Here we compare 8 point defects in crystals that contain carbon by their outward shift of the neighbours, defect formation energy, gap between filled and empty levels and maximum shift of a host atom. The values are not measured but calculated, with PBEsol in GPAW 26.7.0.

| crystal | crystal structure | defect | mean outward shift of neighbours (Å) | defect formation energy (eV) | gap between filled and empty levels (eV) | max. shift of a host atom (Å) |
|---|---|---|---|---|---|---|
| ZrSiC2 | R3m | Zr-on-Si antisite, cell of 28 atoms | 0.22 | −0.355 | 0.817 | 0.22 |
| Si3Ge2C5 | R3m | C vacancy (site 2 of 5), cell of 39 atoms | 0.08 | 2.677 | 0.241 | 0.18 |
| Si5PbC6 | P3m1 | Si-on-C antisite (site 2 of 6), cell of 36 atoms | 0.27 | 2.736 | 0.109 | 0.29 |
| Mg3TeC | Pm-3m | Te vacancy, cell of 39 atoms | −0.05 | 3.063 | 0.015 | 0.05 |
| GeC | R3m | C vacancy (site 5 of 5), cell of 29 atoms | −0.08 | 3.200 | 0.000 | 0.13 |
| GeSiC2 | R3m | C-on-Si antisite, cell of 28 atoms | −0.23 | 3.836 | 1.290 | 0.24 |
| SiC3 | R3m | C vacancy (next to 4 C), −0.75% biaxial strain in the (0001) plane, cell of 27 atoms | 0.23 | 4.793 | 0.000 | 0.35 |
| SiC | P6_3mc | Si-on-C antisite (site 1 of 2), cell of 32 atoms | 0.22 | 5.200 | 0.402 | 0.29 |

As a rule, though not always, the crystals whose maximum shift of a host atom is larger are also those whose outward shift of the neighbours is larger. An exception is the C-on-Si antisite in GeSiC2: its maximum shift of a host atom is larger than that of the C vacancy in Si3Ge2C5 (0.24 Å against 0.18 Å), yet its outward shift of the neighbours is smaller (−0.23 Å against 0.08 Å).

All defects considered here are neutral. Their energies are given for atoms exchanged with the pure elements.